**Formation energy, density of states near the Fermi level and lattice parameter a for a set of crystals of space group P-6m2 that contain tellurium**

We consider 9 crystals of space group P-6m2 that contain tellurium. Their formation energy, density of states near the Fermi level and lattice parameter a, given in the table, are results of r2SCAN+rVV10 calculations carried out in VASP. The mean atomic mass is given for reference. It is determined by the formula rather than by the calculations.

| crystal | formation energy (eV/atom) | DOS within 0.2 eV of the Fermi level (states/eV per atom) | a (Å) | mean atomic mass (u) |
|---|---|---|---|---|
| ZrMoTe2S2 | -0.76 | 0.59 | 3.33 | 84.4 |
| ZrMoTe4 | -0.56 | 0.21 | 3.74 | 116.3 |
| SnTeS | -0.06 | 0.38 | 3.65 | 92.8 |
| CdPbTe2 | -0.23 | 0.27 | 4.53 | 143.7 |
| HgSnTeSe | -0.06 | 0.31 | 3.76 | 131.5 |
| TiTeSe | -0.91 | 0.42 | 3.62 | 84.8 |
| TiMoTe4 | -0.50 | 0.23 | 3.65 | 109.0 |
| TiMoTe2S2 | -0.73 | 0.52 | 3.38 | 77.2 |
| HfMoTe2S2 | -0.70 | 0.55 | 3.32 | 99.0 |

The largest lattice parameter a in the table belongs to CdPbTe2 (4.53 Å), the smallest to HfMoTe2S2 (3.32 Å). The lattice parameter a and the density of states near the Fermi level tend to move in opposite directions: where the lattice parameter a is larger, the density of states near the Fermi level is mostly lower.

One exception is CdPbTe2. Its lattice parameter a of 4.53 Å exceeds the 3.74 Å of ZrMoTe4, while its density of states near the Fermi level, at 0.27 states/eV per atom, is higher than that of ZrMoTe4, at 0.21 states/eV per atom. A further exception should be recorded. Of HgSnTeSe and TiMoTe4, it is HgSnTeSe that has the larger lattice parameter a (3.76 Å, compared with 3.65 Å for TiMoTe4). Nevertheless, its density of states near the Fermi level is higher, with 0.31 states/eV per atom for HgSnTeSe and 0.23 states/eV per atom for TiMoTe4.